## Crystals that contain nitrogen: minimum direct gaps

Using PBE in CP2K 2026.2, we calculated the minimum direct gaps of 14 crystals that contain nitrogen, and the results are listed below. Structure relaxation was done separately, with r2SCAN, ahead of the calculations reported here. The column for mean atomic mass is taken from the formula of each crystal, not from the calculations.

```
crystal,structure,mean atomic mass (u),minimum direct gap (eV)
YSc2Al3N6,Amm2,28.7,1.00
Si3Ge3N8,C2,29.6,3.10
Sc3AlN4,C2/m,27.2,0.31
Sc3Ga5N8,P3m1,37.2,2.06
Y2AlN3,C2/m,41.1,0.61
Sn3N4,Fd-3m,58.9,0.61
Sc3GaN4,C2/m,32.6,0.53
Sc2GaN3,Cmc2_1,33.6,1.05
LuScAlN3,Imm2,48.2,1.23
ScIn2N3,Cmc2_1,52.8,1.72
YGaIn2N4,Cm,55.5,0.63
Mg2SiSnN4,C2,31.4,2.49
Sc3InN4,C2/m,38.2,0.72
Sc3Al2GaN6,Cm,28.5,2.88
```

The largest minimum direct gap in the table belongs to Si3Ge3N8 (3.10 eV). The smallest minimum direct gap belongs to Sc3AlN4 (0.31 eV). For these crystals, mean atomic mass and minimum direct gap do not follow each other in any clear way. Consider the series Sc3AlN4 0.31 eV, Sc3GaN4 0.53 eV, Sc3InN4 0.72 eV, where one element moves down its group. Each step raises the minimum direct gap.